The table below lists volumes per atom for 7 crystals of space group R3m, calculated with HSE06+D3 in VASP 6.6.1. Mean atomic mass comes directly from the chemical formula, not from the calculations.

```
crystal  mean atomic mass (u)  volume per atom (Å³)
InTe                    121.2                36.389
InBi3S6                  93.4                25.430
InBiS3                   84.0                24.352
WS2                      82.7                18.007
AuCN                     74.3                20.743
AgCN                     44.6                20.170
CuCN                     29.9                18.446
```

Volume per atom and mean atomic mass tend to rise together: where volume per atom is larger, mean atomic mass is usually higher. Compare AgCN and WS2: AgCN has the larger volume per atom (20.170 Å³, 18.007 Å³), yet its mean atomic mass of 44.6 u is lower than that of WS2, 82.7 u. Going down the group gives a rising volume per atom at every step: CuCN 18.446 Å³, AgCN 20.170 Å³, AuCN 20.743 Å³.